## Table of gap between filled and empty levels and maximum atomic spin moment for point defects in crystals that contain nitrogen

Calculations with LDA, carried out in CP2K, gave the gap between filled and empty levels and maximum atomic spin moment of 7 point defects in crystals that contain nitrogen shown in the table. Structural relaxation had been carried out beforehand with PBEsol, and those structures were used without change.

| crystal | crystal structure | defect | gap between filled and empty levels (eV) | max. spin moment of an atom (μB) |
|---|---|---|---|---|
| CsCSN | Pnma | Ga-doped, cell of 32 atoms | 0.15 | 0.894 |
| Si3Ge3N8 | P-6 | C-doped, cell of 28 atoms | 0.03 | 0.730 |
| Si2GeN4 | P2_1/m | O-doped, cell of 28 atoms | 0.21 | 0.633 |
| YAl3N4 | Cm | 6.25% C | 0.16 | 0.625 |
| Y2Sc2AlN5 | R3m | 6.67% C | 0.00 | 0.470 |
| Ge2SiN4 | P1 | In-doped, cell of 28 atoms | 0.00 | 0.190 |
| Si3N4 | I-43d | 8.33% Al | 0.00 | 0.098 |

When the crystals were compared pairwise, the one with the larger gap between filled and empty levels usually also had the larger maximum atomic spin moment. For O-doped Si2GeN4 and Ga-doped CsCSN, the relation was reversed: O-doped Si2GeN4 had the larger gap between filled and empty levels (0.21 eV, compared with 0.15 eV), yet its maximum atomic spin moment (0.633 μB) was smaller than that of Ga-doped CsCSN (0.894 μB).